Here are calculated values for 8 crystals of space group P4/nmm that contain silicon, covering density, formation energy and lattice parameter c, obtained with PBE+D3(BJ) using VASP.

| crystal | density (g/cm³) | formation energy (eV/atom) | c (Å) |
|---|---|---|---|
| LiAlSi | 2.0 | -0.16 | 6.503 |
| NaAlSi | 2.2 | -0.11 | 7.198 |
| MgAlSi | 2.5 | -0.04 | 6.706 |
| AlAgSi | 5.4 | 0.15 | 6.655 |
| SiSnTe | 6.3 | 0.11 | 10.402 |
| HfSiS | 8.2 | -1.32 | 7.932 |
| HfSiTe | 8.9 | -0.78 | 9.357 |
| HfSiSe | 9.0 | -1.10 | 8.294 |

On the whole, a higher density goes along with a larger lattice parameter c in this set. One pair that goes against the trend is AlAgSi and NaAlSi. The density is 5.4 g/cm³ for AlAgSi and 2.2 g/cm³ for NaAlSi, while the lattice parameter c is 6.655 Å and 7.198 Å, so the lattice parameter c of AlAgSi is smaller despite its higher density. Likewise, the density of HfSiSe is higher than that of SiSnTe (9.0 g/cm³ compared with 6.3 g/cm³), although its lattice parameter c (8.294 Å) is smaller than the 10.402 Å found for SiSnTe. The 4 crystals that contain aluminium have a mean density of 3.0 g/cm³, against 8.1 g/cm³ for the rest. Of all the entries, HfSiSe shows the highest density (9.0 g/cm³) and LiAlSi the lowest (2.0 g/cm³). Along HfSiS 8.2 g/cm³, HfSiSe 9.0 g/cm³, HfSiTe 8.9 g/cm³, where a single element is replaced by the next one down its group, the density goes up and down.